Calculated change in volume per atom and distance to the site's neighbours for point defects in crystals that contain antimony

Calculations with rev-vdW-DF2 in VASP 6.6.1 gave change in volume per atom and distance to the site's neighbours for 7 point defects in crystals that contain antimony, as tabulated below.

\begin{tabular}{lrrrr}
\hline
crystal & crystal structure & defect & change in volume (\%) & mean distance to neighbours (Å) \\
\hline
BiSbTeSe2 & R3m & 25\% Ti & -1.873 & 2.748 \\
GeBiSb3Te7 & P3m1 & Si-doped, cell of 36 atoms & -1.537 & 2.970 \\
BiSbTe3 & P3m1 & 3.7\% As & -1.037 & 3.079 \\
ScGe2SbTe5 & P3m1 & Cl-doped, cell of 36 atoms & -0.356 & 3.130 \\
Sb2Te2S & R3m & 7.14\% Bi, +1.2\% biaxial strain in the (0001) plane & 0.335 & 3.165 \\
GeSb4Te7 & P-3m1 & Pb-doped, cell of 48 atoms & -0.238 & 3.182 \\
SnBiSbTe4 & R3m & I-doped, cell of 28 atoms & 1.290 & 3.348 \\
\hline
\end{tabular}

In most pairs of crystals, the one with the larger change in volume per atom also has the larger distance to the site's neighbours. Compare Sb2Te2S with 7.14% Bi and Pb-doped GeSb4Te7: Sb2Te2S with 7.14% Bi has the larger change in volume per atom (0.335 %, -0.238 %), yet its distance to the site's neighbours of 3.165 Å is smaller than that of Pb-doped GeSb4Te7, 3.182 Å. Change in volume per atom is largest for I-doped SnBiSbTe4 (1.290 %) and smallest for BiSbTeSe2 with 25% Ti (-1.873 %).